# Table of longitudinal speed of sound, elastic constant C33, maximum zone-centre phonon frequency without LO shift and formation energy for crystals of space group P3m1

This table contains calculated values of the longitudinal speed of sound, elastic constant C33, maximum zone-centre phonon frequency without LO shift and formation energy for 14 crystals of space group P3m1. The calculations were made with PET-OMat-S in UPET.

| crystal | longitudinal speed of sound (km/s) | C33 (GPa) | max. phonon at Γ, no LO shift (cm⁻¹) | formation energy (eV/atom) |
|---|---|---|---|---|
| GaBN2 | 8.69 | 632.4 | 1033.4 | -0.4633 |
| Ta2CrMoP4 | 6.28 | 428.0 | 420.5 | -0.7234 |
| Si5PbC6 | 8.41 | 433.5 | 918.3 | 0.1772 |
| Co6Pt2SiGe3 | 4.26 | 142.5 | 348.8 | -0.1855 |
| CoSnN2 | 4.87 | 215.0 | 492.9 | 0.3662 |
| ZnCdHgS3 | 3.91 | 103.0 | 305.2 | -0.4996 |
| TaGe2B | 4.19 | 212.0 | 496.3 | 0.3468 |
| Zn3Te2S | 3.97 | 97.2 | 283.5 | -0.5278 |
| ZnCuSeS | 4.43 | 126.2 | 283.6 | -0.4420 |
| Zn2Hg2SeS3 | 3.70 | 105.2 | 311.6 | -0.4292 |
| ZrWN | 5.48 | 393.6 | 546.2 | -0.6725 |
| MgZn2Cd3S6 | 4.61 | 104.1 | 368.6 | -0.8093 |
| ScAlSb2 | 3.72 | 76.6 | 287.0 | -0.2477 |
| In6SbAs5 | 3.81 | 88.2 | 207.2 | -0.2026 |

Among the crystals listed, the elastic constant C33 is highest for GaBN2 at 632.4 GPa and lowest for ScAlSb2 at 76.6 GPa. Where the maximum zone-centre phonon frequency without LO shift is higher, the elastic constant C33 is usually higher too. An exception is ZnCdHgS3: its maximum zone-centre phonon frequency without LO shift is higher than that of ZnCuSeS (305.2 cm⁻¹ against 283.6 cm⁻¹), yet its elastic constant C33 is lower (103.0 GPa against 126.2 GPa). TaGe2B is also an exception. Although a higher maximum zone-centre phonon frequency without LO shift is recorded for TaGe2B than for Ta2CrMoP4 (496.3 cm⁻¹ vs. 420.5 cm⁻¹), a lower elastic constant C33 is obtained for it (212.0 GPa vs. 428.0 GPa).